# Computed mean nearest-neighbour distance and formation energy for a set of crystals that contain zirconium

I calculated the mean nearest-neighbour distance and formation energy of 16 crystals that contain zirconium with PW91, using VASP, and the values are collected below.

```
crystal                mean nearest-neighbour distance (Å)  formation energy (eV/atom)
ZrW2Mo (P2/m)                                       2.7610                        0.07
Zr3Sn (Fm-3m)                                       3.0692                       -0.21
ZrAlCu2 (Heusler)                                   2.7084                       -0.37
ZrPdSi2 (Pmc2_1)                                    2.5866                       -0.48
ZrNi3 (P6_3/mmc)                                    2.5318                       -0.49
ZrRh3 (Cu3Au type)                                  2.7994                       -0.70
Zr3CoRuWSi3 (Pm)                                    2.5532                       -0.78
Zr3Ru2WSi3 (Amm2)                                   2.5923                       -0.82
ZrSiS4 (Cmmm)                                       2.3730                       -0.86
ZrPtGe (half-Heusler)                               2.6913                       -1.02
ZrPt3 (P6_3/mmc)                                    2.8386                       -1.03
Zr3Ti2N5 (I4/mmm)                                   2.1984                       -1.73
ZrGeO4 (P-4m2)                                      1.9679                       -2.37
ZrTiPb2O6 (R3m)                                     2.0686                       -2.48
ZrTiPb2O6 (Pmm2)                                    2.0454                       -2.49
ZrTiO4 (P-4m2)                                      1.9936                       -3.21
```

Crystals with a higher formation energy mostly have a larger mean nearest-neighbour distance as well. An exception to this tendency: ZrPdSi2 has a formation energy of -0.48 eV/atom, above the -1.03 eV/atom of ZrPt3, but its mean nearest-neighbour distance (2.5866 Å) is smaller than that of ZrPt3 (2.8386 Å). ZrNi3 and ZrPtGe are a further exception: ZrNi3 has the higher formation energy (-0.49 eV/atom against -1.02 eV/atom), yet its mean nearest-neighbour distance is smaller than that of ZrPtGe (2.5318 Å against 2.6913 Å). Some of these crystals exist only on paper, and calculations like these do not tell whether all of them can be made.